# The band gaps of crystals of space group R3m that contain arsenic from calculation

Listed in the table are the band gaps of 9 crystals of space group R3m that contain arsenic, computed with HSE06+D3(BJ) using the VASP code. Before these calculations, the structures had been relaxed with another method, PBEsol. The mean atomic mass was not obtained from the calculations but simply worked out from each formula.

```json
[
  {"crystal": "InBAs2", "mean atomic mass (u)": 68.9, "band gap (eV)": 0.0},
  {"crystal": "AlGa3As2P2", "mean atomic mass (u)": 56.0, "band gap (eV)": 2.0},
  {"crystal": "GaInAs2", "mean atomic mass (u)": 83.6, "band gap (eV)": 0.5},
  {"crystal": "GaAl3As4", "mean atomic mass (u)": 56.3, "band gap (eV)": 2.1},
  {"crystal": "Al3InAs4", "mean atomic mass (u)": 61.9, "band gap (eV)": 1.7},
  {"crystal": "AlBAsN", "mean atomic mass (u)": 31.7, "band gap (eV)": 1.0},
  {"crystal": "Ga4SbAs2P", "mean atomic mass (u)": 72.7, "band gap (eV)": 0.4},
  {"crystal": "In4SbAs2P", "mean atomic mass (u)": 95.2, "band gap (eV)": 0.0},
  {"crystal": "Al3In2As2P3", "mean atomic mass (u)": 55.3, "band gap (eV)": 2.1}
]
```

As a rule, though not without exceptions, the crystals whose band gap is larger have a lower mean atomic mass. Look at GaAl3As4 and AlBAsN to see that the rule is not strict: GaAl3As4 has a larger band gap (2.1 eV against 1.0 eV), but a higher mean atomic mass (56.3 u against 31.7 u). Averaged over the 5 crystals that contain aluminium, the band gap is 1.8 eV. For the remaining crystals the average is 0.2 eV.